Calculated electron affinity and surface energy of films that contain phosphorus

We calculated the electron affinity and surface energy of 19 films that contain phosphorus with PBE, running GPAW, and the values are set out in the table below.

```
crystal	crystal structure	film	electron affinity (eV)	surface energy (J/m²)
B3PN2(010)	Cm	6.7 Å	5.57	1.627
BP(10-10)	wurtzite	13.8 Å	4.46	1.461
CuP2(001)	P2_1/c	13.9 Å	5.13	1.134
Al2GaAsP2(010)	Imm2	17.6 Å	4.30	0.915
GaPO4(100)	I-4	7.5 Å	5.05	0.816
GaP(110)	zinc blende	11.7 Å	4.06	0.790
AlGaInP3(11-20)	P3m1	6.0 Å	4.75	0.773
ZnP2(001)	P2_1/c	7.4 Å	4.78	0.688
NaSrP(10-10)	P-62m	13.3 Å	2.11	0.672
In5As2P3(010)	Cm	8.6 Å	4.07	0.515
ZnSnAsP(010)	Cc	4.1 Å	4.23	0.486
Al2PN(11-20)	R3m	6.9 Å	3.93	0.467
In4SbAsP2(010)	Cm	10.9 Å	4.18	0.449
In3AsP2(11-20)	P3m1	4.3 Å	3.56	0.423
SrCa2BiP(110)	P4/mmm	12.3 Å	3.41	0.382
CdSnBiP(11-20)	R3m	4.5 Å	4.07	0.334
Na3P(0001)	P6_3/mmc	17.7 Å	2.21	0.324
P2Te3(010)	Pnma	5.8 Å	4.47	0.209
Cs4PBr(11-20)	R-3m	9.4 Å	1.82	0.117
```

The electron affinity ranged from 1.82 eV for Cs4PBr(11-20) to 5.57 eV for B3PN2(010). Where the surface energy was higher, the electron affinity was mostly larger too. An exception was found in NaSrP(10-10) and P2Te3(010). Although the surface energy was higher for NaSrP(10-10) (0.672 J/m²) than for P2Te3(010) (0.209 J/m²), the electron affinity of NaSrP(10-10) was smaller: 2.11 eV against 4.47 eV.